**Calculated formation energy and mean nearest-neighbour distance of crystals of space group Pmm2 that contain silicon**

The following table gives formation energy and mean nearest-neighbour distance for 17 crystals of space group Pmm2 that contain silicon. The values were obtained from PBEsol calculations performed with VASP 6.6.1.

| crystal | formation energy (eV/atom) | mean nearest-neighbour distance (Å) |
|---|---|---|
| Si5Ge2C5 | 0.4052 | 1.9049 |
| CoNi2PdSi2Ge2 | -0.4004 | 2.3584 |
| Si5Ge6Sn | 0.0408 | 2.4129 |
| Si3Ge4Sn | 0.0428 | 2.4230 |
| HfNiSi2 | -0.5053 | 2.4322 |
| ZrTi2CoSi4 | -0.5351 | 2.4455 |
| ZrTi2VSi8 | -0.6074 | 2.4977 |
| TiV2WSi4 | -0.3903 | 2.5268 |
| TaVSi2 | -0.3769 | 2.5592 |
| Si5Ge2Pb5 | 0.3551 | 2.5758 |
| ZrNb3Si4 | -0.4542 | 2.6042 |
| ZrHf2WSi4 | -0.3965 | 2.6231 |
| Ti3WSi2Ge2 | -0.4153 | 2.6290 |
| SiGeSnPb | 0.2354 | 2.6502 |
| Zr2HfNbSi4 | -0.5466 | 2.6725 |
| Si2Sn3Pb3 | 0.2586 | 2.7377 |
| Zr4SiGe3 | -0.5916 | 2.7423 |

In terms of mean nearest-neighbour distance, Zr4SiGe3 (2.7423 Å) and Si5Ge2C5 (1.9049 Å) mark the two ends of the range. Within this set, the formation energy shows no consistent dependence on the mean nearest-neighbour distance. A close agreement in mean nearest-neighbour distance between ZrHf2WSi4 (2.6231 Å) and SiGeSnPb (2.6502 Å) is not reflected in their formation energy, which is -0.3965 eV/atom for ZrHf2WSi4 and 0.2354 eV/atom for SiGeSnPb.

It should be borne in mind that such calculations do not show whether every crystal listed can be synthesised. Some are known only as computed structures.